Distance to the site's neighbours and change in volume per atom across a set of point defects in crystals that contain magnesium

The table below lists the distance to the site's neighbours and change in volume per atom of 9 point defects in crystals that contain magnesium, which I calculated with PBEsol in GPAW.

| crystal | crystal structure | defect | mean distance to neighbours (Å) | change in volume (%) |
|---|---|---|---|---|
| Mg3FeS8 | R-3 | 12.5% N | 1.694 | -6.558 |
| MgPb7S8 | P2/m | 7.14% Ga | 2.734 | -2.320 |
| LiMg7 | P-6m2 | Ag-doped, cell of 32 atoms | 3.090 | -1.873 |
| MgCd2Hg3Te6 | P3m1 | 16.7% Au | 2.722 | -1.552 |
| MgPb2Te2Se | P3m1 | Tl-doped, cell of 24 atoms | 3.197 | -0.541 |
| Mg2ZnO3 | P3m1 | 25% Al | 1.922 | 0.649 |
| MgIn2S4 | spinel | Se-doped, cell of 28 atoms | 2.663 | 0.912 |
| MgZn2 | P6_3/mmc | Pb-doped, cell of 36 atoms | 3.112 | 2.001 |
| MgZnSiO4 | I2_12_12_1 | Cd-doped, cell of 28 atoms | 2.157 | 2.554 |

Plotting the distance to the site's neighbours against the change in volume per atom for these crystals gave no clear pattern.